Below are the surface energy, band gap, electron affinity and ionisation energy for 6 films with (111) faces. I obtained every value from PBEsol calculations run in VASP.

| crystal | crystal structure | film | surface energy (J/m²) | band gap (eV) | electron affinity (eV) | ionisation energy (eV) |
|---|---|---|---|---|---|---|
| Rb2Se(111) | antifluorite | 13.8 Å | 0.15 | 1.79 | 1.306 | 3.09 |
| Mg2Si(111) | antifluorite | 18.3 Å | 0.67 | 0.31 | 2.991 | 3.31 |
| Li2Se(111) | antifluorite | 17.2 Å | 0.33 | 3.02 | 1.516 | 4.53 |
| Ag2O(111) | Pn-3m | 13.6 Å | 0.60 | 0.29 | 4.657 | 4.94 |
| Mg2OsH6(111) | Fm-3m | 3.8 Å | 0.51 | 3.77 | 1.523 | 5.30 |
| Cs2TeI6(111) | Fm-3m | 6.7 Å | 0.06 | 1.66 | 4.125 | 5.78 |

I see a general tendency for a larger electron affinity to go with a smaller band gap. The trend does not hold for Mg2OsH6(111) and Rb2Se(111). Although the electron affinity of Mg2OsH6(111) is larger (1.523 eV compared with 1.306 eV), its band gap of 3.77 eV is larger than the 1.79 eV of Rb2Se(111). Among these results, Ag2O(111) has the smallest band gap (0.29 eV) and Mg2OsH6(111) the largest band gap (3.77 eV).